Calculations with MACE-MPA-0, carried out in MACE 0.3.16, provide the mean nearest-neighbour distance and surface energy of the 7 films with (100) faces listed below.

```
crystal        crystal structure   film  mean nearest-neighbour distance (Å)  surface energy (J/m²)
W3Si5Ge(100)                Fmm2  9.1 Å                                2.550                  1.821
TiVO4(100)                  Cmmm  6.5 Å                                1.859                  0.214
Zr4HfO10(100)               I4/m  8.0 Å                                2.042                  1.974
Ni3Pd2(100)                 C2/m  7.3 Å                                2.514                  1.972
Al2AsP(100)               Pmn2_1  3.9 Å                                2.338                  0.671
ScAu2(100)                I4/mmm  3.5 Å                                2.725                  1.229
NiIrSi2(100)              Pmn2_1  7.0 Å                                2.316                  1.889
```

At 1.974 J/m², the surface energy of Zr4HfO10(100) is the highest in this set. That of TiVO4(100), at 0.214 J/m², is the lowest. The surface energy and the mean nearest-neighbour distance of these crystals do not appear to be related in any clear way.